The band gap and volume per atom shown below were not measured but calculated, with PBE in VASP 6.6.1, for 12 crystals that contain calcium.

| crystal | structure | band gap (eV) | volume per atom (Å³) |
|---|---|---|---|
| CaZrIn2O6 | R32 | 2.542 | 13.5 |
| CaGa2Si2O8 | P-3c1 | 3.836 | 13.8 |
| SrCaHf2O6 | Amm2 | 3.863 | 14.1 |
| CaBi2O4 | R3m | 1.578 | 17.8 |
| CaSnS3 | R3m | 0.354 | 23.2 |
| CaHfS3 | R32 | 1.735 | 23.7 |
| Ca2PH | P3m1 | 1.609 | 24.7 |
| Ba2CaWS6 | I4/m | 0.363 | 25.3 |
| CaIn2As2 | P6_3/mmc | 0.000 | 27.7 |
| Ca2I2O | Cmmm | 1.862 | 28.5 |
| NaCaAlAs2 | Pmmm | 0.000 | 29.3 |
| CaLa2Zr | P-3m1 | 0.000 | 33.9 |

Reading down the column, we find that the volume per atom is largest for CaLa2Zr, at 33.9 Å³, and smallest for CaZrIn2O6, at 13.5 Å³. In most cases, the crystal with the larger band gap of a pair is also the one whose volume per atom is smaller, so one property tends to fall as the other rises.

An exception can be found in Ca2I2O and CaSnS3. With 1.862 eV, Ca2I2O has a larger band gap than CaSnS3 with 0.354 eV, yet its volume per atom (28.5 Å³) is larger than the volume per atom of CaSnS3 (23.2 Å³). Averaged over the 5 crystals that contain oxygen, the volume per atom is 17.5 Å³. For all the other crystals, the average is 26.8 Å³.

Band gaps calculated with PBE are usually smaller than the measured ones. We should add that calculations alone do not show whether all of these crystals can be made. Several of them are so far purely theoretical.